For 12 crystals of three elements, the density and volume per atom were calculated with PBE in GPAW 26.7.0, and the table gathers the results.

```
crystal,density (g/cm³),volume per atom (Å³)
Si6Ge5C (P3m1),3.733,20.151
Si4GeSn3 (Pmm2),4.295,26.149
In2CdTe4 (I-4),5.488,36.846
MgCuSb (half-Heusler),5.713,20.309
ZrHf2S6 (P-3m1),5.834,20.258
LiNi6P4 (P-6m2),6.133,11.888
ScIn3O6 (R3),6.270,12.855
Ni2SiGe (Pm),7.197,12.580
TiCoSn (P6_3/mmc),7.961,15.680
Fe2CoPd (P4/mmm),9.006,12.771
HfRuN2 (P-3m1),11.534,11.070
TiTa7C8 (Pmmm),13.172,11.114
```

No other crystal in the table reaches the volume per atom of In2CdTe4, 36.846 Å³, and none falls below that of HfRuN2, 11.070 Å³. Where the density is higher, the volume per atom is usually smaller. TiCoSn and LiNi6P4 do not fit the pattern. The density of TiCoSn, 7.961 g/cm³, is higher than that of LiNi6P4, 6.133 g/cm³, but its volume per atom is larger: 15.680 Å³ versus 11.888 Å³. Density is mean atomic mass over volume per atom. For TiCoSn the mass term wins: its atoms average 75 u against 44 u for LiNi6P4, which more than makes up for its larger volume per atom and makes it the denser of the two. Compared with measurements, PBE usually gives slightly larger volumes and hence slightly lower densities.